I ran SevenNet-l3i5 calculations in SevenNet for 11 crystals of space group Pm that contain germanium, and the table gives the resulting formation energy, mean nearest-neighbour distance, shear modulus and bulk modulus.

```
crystal,formation energy (eV/atom),mean nearest-neighbour distance (Å),shear modulus (GPa),bulk modulus (GPa)
Pd3PtGe4,-0.4703,2.513,24,114.8
CoPtSiGe,-0.4854,2.344,42,154.5
ZrV3Si2Ge2,-0.3870,2.484,55,157.6
Co2Pd2Si3Ge,-0.4824,2.353,40,159.1
NiPdPt4Ge3,-0.4016,2.489,19,162.3
PtIr3SiGe3,-0.4523,2.480,38,172.8
Ni4Si3Ge,-0.4616,2.303,51,173.5
PtRu3SiGe3,-0.3989,2.476,51,174.9
Ni3RuSi3Ge,-0.4753,2.341,52,177.8
NiRuSiGe,-0.4540,2.395,60,179.0
W2Si3Ge,-0.2480,2.628,96,219.6
```

At the upper end of the mean nearest-neighbour distance values is W2Si3Ge with 2.628 Å. At the lower end is Ni4Si3Ge with 2.303 Å. There is a general tendency for the formation energy to be higher in crystals whose mean nearest-neighbour distance is larger, with some departures.

One departure from the trend: Pd3PtGe4 has a larger mean nearest-neighbour distance than PtRu3SiGe3 (2.513 Å versus 2.476 Å), while its formation energy is lower (-0.4703 eV/atom versus -0.3989 eV/atom). Likewise, Co2Pd2Si3Ge has a larger mean nearest-neighbour distance than Ni4Si3Ge (2.353 Å compared with 2.303 Å), while the formation energy of Co2Pd2Si3Ge, -0.4824 eV/atom, is lower than the -0.4616 eV/atom found for Ni4Si3Ge. These results say nothing about whether all the crystals can be made, and a number of them are purely hypothetical.